10 crystals of space group Cm are listed below with their density and band gap. All values were calculated with r2SCAN in VASP 6.6.1.

<table>
<tr><th>crystal</th><th>density (g/cm³)</th><th>band gap (eV)</th></tr>
<tr><td>K2BrCl</td><td>2.4</td><td>5.26</td></tr>
<tr><td>Al3InBP5</td><td>3.1</td><td>1.16</td></tr>
<tr><td>Sc2AlB5N8</td><td>3.3</td><td>2.38</td></tr>
<tr><td>Mg2Cd2Te3Se</td><td>4.7</td><td>1.76</td></tr>
<tr><td>AlGaO3</td><td>4.8</td><td>3.99</td></tr>
<tr><td>GaIn3Sb2As2</td><td>5.5</td><td>0.00</td></tr>
<tr><td>GeSnSe2</td><td>5.6</td><td>0.37</td></tr>
<tr><td>Ga4Sb3As2N3</td><td>5.7</td><td>0.00</td></tr>
<tr><td>BaSrBi2O6</td><td>7.6</td><td>0.42</td></tr>
<tr><td>TaNb2P3</td><td>8.0</td><td>0.00</td></tr>
</table>

In most cases, the band gap is smaller where the density is higher. AlGaO3 runs against this: its density is higher than that of Al3InBP5 (4.8 g/cm³ against 3.1 g/cm³), yet its band gap is larger (3.99 eV against 1.16 eV). Range of the density: from 2.4 g/cm³ for K2BrCl to 8.0 g/cm³ for TaNb2P3.

Whether each crystal can actually be made is not settled by these calculations. Some are known only on paper.